Selected crystals of space group Cmcm that contain oxygen: calculated band gap on the k-point mesh and maximum atomic spin moment

Values of band gap on the k-point mesh and maximum atomic spin moment are given for 7 crystals of space group Cmcm that contain oxygen. They were obtained from r2SCAN calculations run in VASP 6.6.1. All calculations use structures previously relaxed with PBE+U. A gap below 0.1 eV counts as zero.

| crystal | gap on the k-point mesh (eV) | max. spin moment of an atom (μB) |
|---|---|---|
| LiVFeO4 | 0.7 | 3.65 |
| TaCrO3F2 | 1.2 | 2.85 |
| KNa2NiO3 | 1.2 | 1.75 |
| Sr3FeRu2O9 | 0.0 | 3.97 |
| CrCo2O5 | 0.0 | 2.44 |
| BaScVO4 | 0.0 | 1.65 |
| GaNi2BiO5 | 0.0 | 1.69 |

Of the crystals listed, Sr3FeRu2O9 has the largest maximum atomic spin moment (3.97 μB) and BaScVO4 the smallest (1.65 μB). Sorting by band gap on the k-point mesh does not bring the values of maximum atomic spin moment into any recognizable order.

Whether each of these crystals can actually be made is not determined by such calculations, and some are known only on paper.